Calculated Young's modulus, maximum zone-centre phonon frequency without LO shift, mean nearest-neighbour distance and Poisson's ratio in crystals that contain molybdenum

Each row holds one of 13 crystals that contain molybdenum. The columns give Young's modulus, maximum zone-centre phonon frequency without LO shift, mean nearest-neighbour distance and Poisson's ratio. The values come from calculations with PET-OMAD-S in UPET.

| crystal | structure | Young's modulus (GPa) | max. phonon at Γ, no LO shift (cm⁻¹) | mean nearest-neighbour distance (Å) | Poisson's ratio |
|---|---|---|---|---|---|
| TiMo | Cmmm | 115.23 | 235 | 2.65 | 0.387 |
| AgMo3 | P2/m | 181.58 | 243 | 2.63 | 0.362 |
| TiMo2 | I4/mmm | 175.47 | 275 | 2.68 | 0.347 |
| Al2W3Mo3 | R32 | 332.85 | 346 | 2.54 | 0.266 |
| Ti2Ru3Mo | P4/mmm | 265.55 | 346 | 2.62 | 0.312 |
| Nb2WMoSi8 | Cmm2 | 320.21 | 385 | 2.62 | 0.206 |
| WMoSi3Ge | Amm2 | 372.50 | 395 | 2.60 | 0.192 |
| WMoSi4 | Cmmm | 390.29 | 420 | 2.59 | 0.189 |
| ZrMoSi2 | Pmmm | 182.11 | 431 | 2.62 | 0.311 |
| Mo2AsN | P-6m2 | 315.61 | 489 | 2.29 | 0.293 |
| Ta3MoN4 | P-6m2 | 479.60 | 590 | 2.20 | 0.254 |
| HfMoPC | P3m1 | 302.52 | 603 | 2.30 | 0.262 |
| Li2MoO4 | spinel | 112.01 | 897 | 1.87 | 0.267 |

The Young's modulus and the Poisson's ratio tend to move in opposite directions in this table. The tendency fails for AgMo3 and Li2MoO4. The Young's modulus is 181.58 GPa for AgMo3 and 112.01 GPa for Li2MoO4. The Poisson's ratio is 0.362 for AgMo3 and 0.267 for Li2MoO4, so that of AgMo3 is higher. The Young's modulus is highest for Ta3MoN4 (479.60 GPa). It is lowest for Li2MoO4 (112.01 GPa). The 4 crystals that contain tungsten have a mean Young's modulus of 353.96 GPa. For the others the mean is 236.63 GPa.